**Computed elastic constant C13, elastic constant C33 and band gap across crystals of space group P-3m1 that contain oxygen**

Listed are 11 crystals of space group P-3m1 that contain oxygen together with their elastic constant C13, elastic constant C33 and band gap. The numbers come from calculations with rev-vdW-DF2, run in VASP.

| crystal | C13 (GPa) | C33 (GPa) | band gap (eV) |
|---|---|---|---|
| Mg3H4O5 | 10 | 76.78 | 3.91 |
| CaH2O2 | 13 | 48.15 | 4.20 |
| MgH2O2 | 14 | 71.04 | 4.41 |
| ZrMo2O8 | 21 | 13.73 | 3.12 |
| MnH2O2 | 21 | 59.24 | 0.53 |
| Zn3H4O5 | 22 | 80.27 | 1.75 |
| Cd3H4O5 | 23 | 67.48 | 0.85 |
| CdH2O2 | 23 | 54.71 | 1.61 |
| NiH2O2 | 29 | 68.11 | 0.92 |
| FeH2O2 | 34 | 75.13 | 0.00 |
| Al2CdSnO6 | 84 | 63.02 | 0.00 |

By and large, the band gap and the elastic constant C13 move in opposite directions here: where the band gap is larger, the elastic constant C13 is usually lower. The trend does not hold for CdH2O2 compared with MnH2O2. Although CdH2O2 has the larger band gap, 1.61 eV against 0.53 eV, its elastic constant C13 of 23 GPa is higher than the 21 GPa of MnH2O2. A mean band gap of 0.82 eV is found for the 3 crystals that contain cadmium, against 2.35 eV for the remaining ones.